Densities of crystals that contain tellurium

For 17 crystals that contain tellurium the calculated densities are given below. The calculations used vdW-DF-C09 and were run in SIESTA 5.4.2. The mean atomic mass is not a calculated result. It follows directly from the formula.

```
crystal             density (g/cm³)  mean atomic mass (u)
Li2GeTe3 (Imm2)               4.274                 78.22
NiSb2Te4 (R-3m)               7.021                116.09
TiSn2TeSeS4 (Cm)              4.726                 68.90
GaInTe2 (I222)                6.166                109.94
InSbTe3 (R3m)                 6.607                123.88
CdGeTeSe (P-6m2)              4.773                 97.90
CdTe (zinc blende)            5.769                120.00
ZrTe2 (R-3m)                  6.432                115.47
In2TeSe (Cm)                  5.563                109.05
Zn2TeS (P3m1)                 5.134                 72.60
SrTe (rock salt)              4.982                107.61
HfWTe2Se2 (P-6m2)             9.145                129.25
WMoTe2Se2 (P-6m2)             8.550                115.49
NiAsTe (Immm)                 7.703                 87.07
MgZnCd2Te4 (Cm)               5.198                103.11
ZrMoTe8 (P422)                6.776                120.80
Sb10Te3 (R-3m)                6.496                123.11
```

The highest density in the table belongs to HfWTe2Se2 (9.145 g/cm³), the lowest to Li2GeTe3 (4.274 g/cm³). Crystals with a higher mean atomic mass tend to have a higher density as well, though not in every case.

The tendency does not hold for CdTe and NiAsTe. Although CdTe has the higher mean atomic mass, 120.00 u compared with 87.07 u, its density of 5.769 g/cm³ is lower than the 7.703 g/cm³ of NiAsTe. The lower density of CdTe compared with NiAsTe is explained by volume alone. Each atom of CdTe occupies 34.54 Å³ on average, against 18.77 Å³ in NiAsTe, and this outweighs its heavier atoms, because density is mean atomic mass over volume per atom. Comparing InSbTe3 with WMoTe2Se2 gives one more exception. The density of InSbTe3 is lower than that of WMoTe2Se2 (6.607 g/cm³ and 8.550 g/cm³), even though InSbTe3 has the higher mean atomic mass (123.88 u and 115.49 u). Density is mean atomic mass divided by volume per atom. The atoms of InSbTe3 are heavier than those of WMoTe2Se2, but they also occupy 31.13 Å³ each compared with 22.43 Å³. The larger volume per atom is therefore what makes InSbTe3 the less dense crystal. A pair close in mean atomic mass but not in density is ZrTe2 and WMoTe2Se2: mean atomic mass 115.47 u and 115.49 u, density 6.432 g/cm³ and 8.550 g/cm³.